**Crystals of three elements: minimum direct gaps**

The table lists the minimum direct gaps of 9 crystals of three elements, calculated with r2SCAN in Quantum ESPRESSO. The crystal structures were relaxed beforehand with r2SCAN+D3(BJ), a different method from the one used for these values. One column is not a calculated result: the mean atomic mass, which is fixed by the formula.

```
crystal	minimum direct gap (eV)	mean atomic mass (u)
ZrTiI8 (C2)	1.4	115.4
B2PN (Cmm2)	1.3	16.7
MgAg2F12 (P-4m2)	1.0	31.2
MgAu2F12 (P-4m2)	1.7	43.1
ZrTi2S6 (P-3m1)	0.7	42.1
ZrHf2S6 (P-3m1)	1.8	71.2
MgTiO3 (P4mm)	3.8	24.0
W3MoS8 (Imm2)	1.8	75.3
MgTiS3 (P4mm)	1.8	33.7
```

The minimum direct gap ranges from 0.7 eV for ZrTi2S6 to 3.8 eV for MgTiO3. No clear connection between mean atomic mass and minimum direct gap appears among the crystals listed.